The table lists the density of states at the Fermi level, mean nearest-neighbour distance and surface energy of 6 films that contain nickel, calculated with PBEsol in the unnamed plane-wave code.

| crystal | crystal structure | film | DOS at the Fermi level (states/eV per atom) | mean nearest-neighbour distance (Å) | surface energy (J/m²) |
|---|---|---|---|---|---|
| NiPtSiGe(010) | Pmn2_1 | 10.8 Å | 0.3 | 2.3701 | 1.67 |
| ZnGa2Ni(10-10) | P-3m1 | 10.0 Å | 0.4 | 2.3575 | 1.04 |
| Co2NiSi6(100) | I4/mmm | 5.6 Å | 0.4 | 2.2838 | 1.91 |
| NiSi(100) | Pnma | 12.7 Å | 0.4 | 2.2618 | 2.44 |
| Ni2SiGe(010) | Pmc2_1 | 5.6 Å | 0.6 | 2.2578 | 2.21 |
| CoNiB2(100) | Pmn2_1 | 7.4 Å | 0.7 | 1.9192 | 3.15 |

The density of states at the Fermi level ranges from 0.3 states/eV per atom for NiPtSiGe(010) to 0.7 states/eV per atom for CoNiB2(100). A larger mean nearest-neighbour distance mostly goes with a lower density of states at the Fermi level. With almost equal mean nearest-neighbour distance, 2.2618 Å for NiSi(100) and 2.2578 Å for Ni2SiGe(010), the two differ clearly in density of states at the Fermi level: 0.4 states/eV per atom against 0.6 states/eV per atom.